### The surface energy and mean nearest-neighbour distance of films that contain silicon

Here are 13 films that contain silicon, each with its surface energy and mean nearest-neighbour distance as calculated by PET-OMAD-S. The calculations were run in UPET.

| crystal | crystal structure | film | surface energy (J/m²) | mean nearest-neighbour distance (Å) |
|---|---|---|---|---|
| SiGe4C3(11-20) | P3m1 | 6.7 Å | 1.05 | 1.927 |
| Pd2SiGe(100) | Pmn2_1 | 3.5 Å | 1.29 | 2.332 |
| PtIrSi2(010) | P2_1/m | 5.3 Å | 2.02 | 2.349 |
| IrSi(100) | Pnma | 5.5 Å | 2.69 | 2.359 |
| PdPtSi2(010) | P2_1/m | 5.4 Å | 1.60 | 2.390 |
| ZrCuSi2(100) | P4/nmm | 5.5 Å | 2.04 | 2.459 |
| TiTaSi4(010) | P2_1/m | 3.6 Å | 1.83 | 2.469 |
| HfPtSi(110) | half-Heusler | 4.3 Å | 2.08 | 2.494 |
| TiSiGe(010) | Fdd2 | 8.6 Å | 1.84 | 2.527 |
| Ta2WSi6(001) | C222 | 19.7 Å | 2.15 | 2.546 |
| HfVSi(100) | P4/nmm | 9.1 Å | 2.62 | 2.557 |
| TiSi(010) | Cmmm | 6.2 Å | 1.26 | 2.630 |
| Sr2Si(010) | Pnma | 10.3 Å | 0.57 | 3.073 |

- Among these crystals, no consistent link between the mean nearest-neighbour distance and the surface energy stands out.
- Although IrSi(100) and PdPtSi2(010) share almost the same mean nearest-neighbour distance, 2.359 Å and 2.390 Å, the surface energy of IrSi(100) is 2.69 J/m² and that of PdPtSi2(010) is 1.60 J/m².
- No crystal here exceeds IrSi(100) in surface energy, which reaches 2.69 J/m², and none falls below Sr2Si(010), at 0.57 J/m².